**Table of maximum gap near the Fermi level and distance to the site's neighbours for iodine-doped crystals**

Here we report calculated maximum gap near the Fermi level and distance to the site's neighbours for 11 iodine-doped crystals. All values come from PBE+D3(BJ) calculations run in VASP 6.6.1.

\begin{tabular}{lrrrr}
\hline
crystal & crystal structure & defect & max. gap near the Fermi level (eV) & mean distance to neighbours (Å) \\
\hline
Ga4SeS3 & P3m1 & I-doped, −2.4\% biaxial strain in the (0001) plane, cell of 32 atoms & 1.329 & 2.75 \\
Sn2SeS3 & Pmc2\_1 & I-doped, cell of 24 atoms & 0.657 & 3.02 \\
W2SeS3 & Pmn2\_1 & I-doped, cell of 24 atoms & 0.596 & 2.78 \\
WMoSe4 & P-6m2 & I-doped, cell of 24 atoms & 0.572 & 2.76 \\
SnSeS & P2\_1/m & I-doped, cell of 24 atoms & 0.550 & 3.05 \\
WMoS4 & P-6m2 & I-doped, cell of 24 atoms & 0.526 & 2.78 \\
WMo3SeS7 & P3m1 & I-doped, cell of 48 atoms & 0.476 & 2.77 \\
WMoTe2Se2 & P3m1 & I-doped, cell of 24 atoms & 0.448 & 2.75 \\
W4TeSe7 & P3m1 & I-doped, cell of 36 atoms & 0.376 & 2.76 \\
Sb2Te2Se & R-3m & I-doped, cell of 35 atoms & 0.211 & 3.18 \\
ZrSe2 & CdI2 type & I-doped, cell of 27 atoms & 0.209 & 2.97 \\
\hline
\end{tabular}

- Although their distance to the site's neighbours is nearly identical, 2.75 Å for I-doped Ga4SeS3 and 2.76 Å for I-doped WMoSe4, the two differ clearly in maximum gap near the Fermi level, with 1.329 eV and 0.572 eV.
- In this table, the maximum gap near the Fermi level shows no clear dependence on the distance to the site's neighbours.
- Of the crystals listed, 6 contain tungsten. Their distance to the site's neighbours averages 2.77 Å, against 2.99 Å for the remaining ones.